For 11 silicon-doped crystals that contain nitrogen, the table gives the change in volume per atom, substitution energy and distance to the site's neighbours as calculated in UPET at the PET-OMat-S level.

```
crystal,crystal structure,defect,change in volume (%),substitution energy (eV),mean distance to neighbours (Å)
In4PN3,P-43m,"Si-doped, cell of 32 atoms",0.77,2.2,2.479
YSc2AlN4,P2/m,"Si-doped, cell of 32 atoms",0.08,2.1,2.127
V3Ga3N8,Pm,"Si-doped, cell of 28 atoms",1.47,1.2,1.872
ScAl2GaN4,P3m1,"Si-doped, cell of 32 atoms",-0.57,1.0,1.827
Al2GaInN4,P-42m,"Si-doped, cell of 32 atoms",-0.91,0.9,1.804
Al3Ga3PN5,P3m1,"Si-doped, cell of 36 atoms",-0.18,0.3,1.803
AlGa2PN2,Cm,"Si-doped, cell of 24 atoms",-0.44,0.1,1.953
GaAl3N4,Cm,"Si-doped, cell of 32 atoms",-1.80,-0.6,1.798
AlGa2N3,P6_3mc,"Si-doped, cell of 36 atoms",-1.29,-0.8,1.788
Ga3InN4,P3m1,"Si-doped, cell of 32 atoms",-1.48,-1.0,1.819
Al5BN6,R3,"Si-doped, cell of 48 atoms",1.41,-1.1,1.779
```

There is a tendency for the distance to the site's neighbours to be larger when the substitution energy is higher. Si-doped ScAl2GaN4 and Si-doped AlGa2PN2 go against this tendency. Si-doped ScAl2GaN4 has the higher substitution energy (1.0 eV against 0.1 eV), yet its distance to the site's neighbours is smaller: 1.827 Å against 1.953 Å. The same happens with Si-doped Al3Ga3PN5 and Si-doped Ga3InN4: Si-doped Al3Ga3PN5 has the higher substitution energy, 0.3 eV versus −1.0 eV, while its distance to the site's neighbours, 1.803 Å, is smaller than that of Si-doped Ga3InN4, 1.819 Å. Averaged over the 8 crystals that contain gallium, the distance to the site's neighbours is 1.833 Å. For the rest it is 2.128 Å. The defects are neutral. Their energies refer to atoms exchanged with the pure elements.